Listed are 16 crystals that contain hafnium with their minimum optical phonon frequency, mean nearest-neighbour distance, formation energy and maximum zone-centre phonon frequency without LO shift, as calculated by MACE-MPA-0 in MACE.

| crystal | min. optical phonon at Γ (cm⁻¹) | mean nearest-neighbour distance (Å) | formation energy (eV/atom) | max. phonon at Γ, no LO shift (cm⁻¹) |
|---|---|---|---|---|
| ZrHfNb2N4 (P3m1) | 108.19 | 2.2357 | -1.4345 | 621 |
| HfRuSn2O6 (P4/mmm) | -140.32 | 2.1682 | -1.7881 | 701 |
| HfSiGe2O8 (C2/m) | 96.99 | 1.8609 | -2.4465 | 812 |
| ZrHf3N4 (Pm-3m) | 100.01 | 2.2761 | -1.7958 | 476 |
| HfTi3Se8 (Cmmm) | -53.95 | 2.6667 | -0.7843 | 190 |
| HfTi3Nb2N6 (P3m1) | 73.82 | 2.1687 | -1.5123 | 554 |
| Hf3Ta3C4 (P3m1) | -48.91 | 2.2023 | -0.6042 | 598 |
| HfNiSiGe (Pmn2_1) | 54.93 | 2.4433 | -0.4261 | 306 |
| ZrHfNb2O8 (Cm) | 67.15 | 2.0648 | -3.0600 | 566 |
| HfSnTe4 (I-4) | 33.84 | 2.7612 | -0.2978 | 166 |
| Hf2Co3Pt3B2 (P4mm) | -27.33 | 2.1810 | -0.5339 | 627 |
| HfCd2SnO6 (P4/mmm) | -174.21 | 2.1674 | -1.8506 | 779 |
| ZrHfPb2O6 (Pmm2) | -58.05 | 2.1542 | -2.6529 | 691 |
| Hf3Nb5N8 (Fmm2) | 96.17 | 2.2250 | -1.3540 | 619 |
| HfTi2Pb3O9 (P4/mmm) | -201.38 | 2.1532 | -2.5158 | 767 |
| SrSc2HfO6 (P4/mmm) | -259.22 | 2.1416 | -2.9947 | 842 |

- For SrSc2HfO6, a maximum zone-centre phonon frequency without LO shift of 842 cm⁻¹ is obtained, the highest in the table. The lowest, 166 cm⁻¹, is obtained for HfSnTe4.
- Crystals with a higher maximum zone-centre phonon frequency without LO shift tend to have a smaller mean nearest-neighbour distance, though not without exceptions.
- The tendency does not hold for HfRuSn2O6 compared with ZrHfNb2O8. With maximum zone-centre phonon frequency without LO shift values of 701 cm⁻¹ and 566 cm⁻¹, their mean nearest-neighbour distances are 2.1682 Å and 2.0648 Å, so the mean nearest-neighbour distance of HfRuSn2O6 is larger.
- A mean maximum zone-centre phonon frequency without LO shift of 737 cm⁻¹ is obtained for the 7 crystals that contain oxygen, compared with 462 cm⁻¹ for the rest.

A negative value in the phonon frequency table is to be read as an imaginary frequency. It shows that the structure cannot be regarded as stable in this form.